Results for films that contain aluminium: density of states near the Fermi level and work function

The table lists density of states near the Fermi level and work function for 16 films that contain aluminium. I calculated every value with r2SCAN, running the unnamed code. Before these calculations, I relaxed the structures with PBE.

| crystal | crystal structure | film | DOS within 0.2 eV of the Fermi level (states/eV per atom) | work function (eV) |
|---|---|---|---|---|
| Al4SiC2(11-20) | R-3m | 8.9 Å | 0.05 | 4.05 |
| AlAgTe2(11-20) | R-3m | 6.1 Å | 0.23 | 4.49 |
| AlCu(001) | C2/m | 13.0 Å | 0.23 | 4.50 |
| AlCu3(001) | Pmmn | 13.7 Å | 0.29 | 4.49 |
| Al6Ni2Cu4Pt3(001) | – | 13 Å, Ni at the surface | 0.30 | 4.22 |
| Al3Cu4AgPt2(010) | Cm | 8.4 Å | 0.37 | 4.63 |
| Al5CoCu(001) | – | 13 Å, Cu at the surface | 0.39 | 4.52 |
| TiAl5Co(001) | – | 13 Å, Ti at the surface | 0.47 | 3.40 |
| Nb2AlC(10-10) | P6_3/mmc | 10.8 Å | 0.55 | 4.06 |
| AlNi(11-20) | – | 8 Å, Al at the surface | 0.55 | 4.33 |
| Al4CoAg(11-20) | R-3m | 6.2 Å | 0.56 | 4.51 |
| Al5NiPt2Ru2(110) | P4mm | 4.4 Å | 0.65 | 4.86 |
| Ti2AlC(11-20) | P6_3/mmc | 6.1 Å | 0.67 | 3.32 |
| AlW2N(10-10) | P6_3/mmc | 4.9 Å | 0.71 | 4.53 |
| SrAl2GaSi(11-20) | P-3m1 | 4.2 Å | 0.78 | 3.81 |
| AlCo(001) | P2_13 | 9.2 Å | 1.03 | 4.53 |

Looking at density of states near the Fermi level, AlCo(001) comes out highest at 1.03 states/eV per atom and Al4SiC2(11-20) lowest at 0.05 states/eV per atom. As far as this table goes, knowing the density of states near the Fermi level tells you little about the work function. The 5 crystals that contain copper have a mean density of states near the Fermi level of 0.32 states/eV per atom, and the others one of 0.57 states/eV per atom.